We calculated the volume per atom, Poisson's ratio, Debye temperature and Young's modulus of 8 crystals of space group Cm. The calculations used PET-OMat-S and were run in UPET 0.3.1.

```
crystal        volume per atom (Å³)  Poisson's ratio  elastic Debye temperature (K)  Young's modulus (GPa)
Ta2W4C3N3                      10.7             0.23                            594                    588
VSi5SnC5                       12.1             0.23                            733                    271
HfTiPb2N4                      17.2             0.31                            259                     88
Bi3As                          32.9             0.33                            135                     39
ZnHgS2                         23.3             0.33                            228                     59
ZnCd2Hg3Te3S3                  30.4             0.33                            166                     40
AlGa3Au2P6                     20.9             0.34                            263                     68
Cd6SeS5                        26.8             0.35                            212                     46
```

There is no exception here. The crystals follow the opposite order in Young's modulus to that in volume per atom. The 3 crystals that contain sulfur have a mean volume per atom of 26.8 Å³. The others have a mean of 18.8 Å³. At the top of the range in volume per atom is Bi3As, with 32.9 Å³. At the bottom is Ta2W4C3N3, with 10.7 Å³.